## Drude plasma energy, c-axis product of resistivity and mean free path and density of states near the Fermi level, crystals of two elements

Calculated Drude plasma energy, c-axis product of resistivity and mean free path and density of states near the Fermi level of 6 crystals of two elements. Method r2SCAN, program unnamed. Crystal structures relaxed with PBEsol before these calculations.

| crystal | structure | Drude plasma energy (eV) | c-axis product of resistivity and mean free path (×10⁻¹⁶ Ω m²) | DOS within 0.2 eV of the Fermi level (states/eV per atom) |
|---|---|---|---|---|
| Ta2Ag | CdI2 type | 6.38 | 4.73 | 0.66 |
| TaNi2 | I4/mmm | 4.30 | 16.18 | 0.39 |
| VGa2 | P6/mmm | 3.75 | 9.44 | 0.68 |
| Zn3Ga2 | R-3m | 10.29 | 6.04 | 0.33 |
| In3Ag | P-6m2 | 8.91 | 9.11 | 0.37 |
| AgW2 | CdI2 type | 5.84 | 7.81 | 0.69 |

AgW2 has the highest density of states near the Fermi level (0.69 states/eV per atom), and Zn3Ga2 has the lowest density of states near the Fermi level (0.33 states/eV per atom). Mostly, a crystal with a higher Drude plasma energy has a lower density of states near the Fermi level. Against the trend, Ta2Ag has a higher Drude plasma energy than TaNi2, 6.38 eV against 4.30 eV, while its density of states near the Fermi level of 0.66 states/eV per atom is higher than the 0.39 states/eV per atom of TaNi2.